Computed formation energy, lattice parameter a and density for a set of crystals of the Cu3Au type

The table lists the formation energy, lattice parameter a and density of 7 crystals of the Cu3Au type, calculated with PET-OMAD-S in UPET 0.3.1. The formula alone determines the mean atomic mass given in the table.

| crystal | formation energy (eV/atom) | mean atomic mass (u) | a (Å) | density (g/cm³) |
|---|---|---|---|---|
| Cu3Ir | 0.125 | 96 | 3.64 | 13.165 |
| AgPt3 | 0.029 | 173 | 3.94 | 18.866 |
| ZnAu3 | -0.148 | 164 | 4.01 | 16.893 |
| Ti3Au | -0.275 | 85 | 4.02 | 8.725 |
| Nb3Sn | -0.105 | 99 | 4.18 | 9.044 |
| Sc3Sn | -0.483 | 63 | 4.44 | 4.820 |
| LuTl3 | -0.191 | 197 | 4.66 | 12.929 |

Formation energy ranges from -0.483 eV/atom for Sc3Sn to 0.125 eV/atom for Cu3Ir. The tendency is clear but not strict: a higher formation energy usually means a smaller lattice parameter a. The tendency fails for Nb3Sn and ZnAu3. Although Nb3Sn has the higher formation energy (-0.105 eV/atom against -0.148 eV/atom), its lattice parameter a is larger (4.18 Å against 4.01 Å).